### Worked example: distance to the site's neighbours and substitution energy of point defects in crystals that contain iodine

Here 12 point defects in crystals that contain iodine are set out with their distance to the site's neighbours and substitution energy. None of these figures is measured: each was computed with MACE-MPA-0 in MACE 0.3.16.

| crystal | crystal structure | defect | mean distance to neighbours (Å) | substitution energy (eV) |
|---|---|---|---|---|
| Sr2H3I | P-3m1 | Se-doped, cell of 24 atoms | 3.71 | −0.083 |
| RbI | rock salt | Se-doped, cell of 32 atoms | 3.41 | 1.519 |
| BiSeI | Pnma | Pb-doped, cell of 24 atoms | 3.14 | −0.101 |
| Y2C2IBr | – | Te-doped, sheet, cell of 24 atoms | 3.03 | 1.625 |
| YCI | – | Te-doped, sheet, cell of 24 atoms | 3.03 | 0.968 |
| Al2GePbI2 | – | Sn-doped, sheet, cell of 24 atoms | 2.98 | −0.060 |
| Hf2IBrN2 | – | Se-doped, sheet, cell of 24 atoms | 2.98 | 1.124 |
| PbIF | – | Au-doped, sheet, cell of 24 atoms | 2.89 | 1.873 |
| BaLi4Se2I2 | P4/mmm | Bi-doped, cell of 36 atoms | 2.72 | 3.111 |
| MgCdPI | P3m1 | S-doped, −1% biaxial strain in the (0001) plane, cell of 36 atoms | 2.59 | −1.327 |
| Sc8P3I3 | C2/m | S-doped, cell of 28 atoms | 2.51 | −2.954 |
| LiI | NiAs type | S-doped, cell of 48 atoms | 2.44 | 1.006 |

Of all the crystals listed, Bi-doped BaLi4Se2I2 has the highest substitution energy (3.111 eV) and S-doped Sc8P3I3 the lowest (−2.954 eV). Knowing the distance to the site's neighbours of a crystal in this table tells us little about its substitution energy. We treat the defects as neutral and quote their energies for exchange of atoms with the pure elements.